Crystals of space group C222: band gaps

We calculated the band gaps of 13 crystals of space group C222 with GLLB-SC, using GPAW 26.7.0, and collect the values below. Structures used here come from earlier relaxations with r2SCAN. Unlike the other columns, the mean atomic mass comes from the formula and not from the calculations.

```
crystal,mean atomic mass (u),band gap (eV)
ZnBe2H6,10,8.41
ZnBe2F6,22,10.87
Si2GeO6,25,8.17
ZrSi2O6,27,8.89
Zn2BeF6,28,9.41
Si2SnO6,30,6.47
ScNb2AlO8,32,4.03
ZnBe2Cl6,33,7.79
ZrHfTi2O8,41,4.39
AlGa5P6,47,2.60
ZrHf2TiO8,52,5.47
ZnBe2Br6,63,5.96
Cd2TeSe,108,1.23
```

As the band gap grows, the mean atomic mass tends to fall, though not in every case. ZnBe2Br6 and ScNb2AlO8 go against this tendency. ZnBe2Br6 has the larger band gap (5.96 eV against 4.03 eV), yet its mean atomic mass, 63 u, is higher than that of ScNb2AlO8, 32 u. At the top of the band gap range stands ZnBe2F6 with 10.87 eV. At the bottom stands Cd2TeSe with 1.23 eV.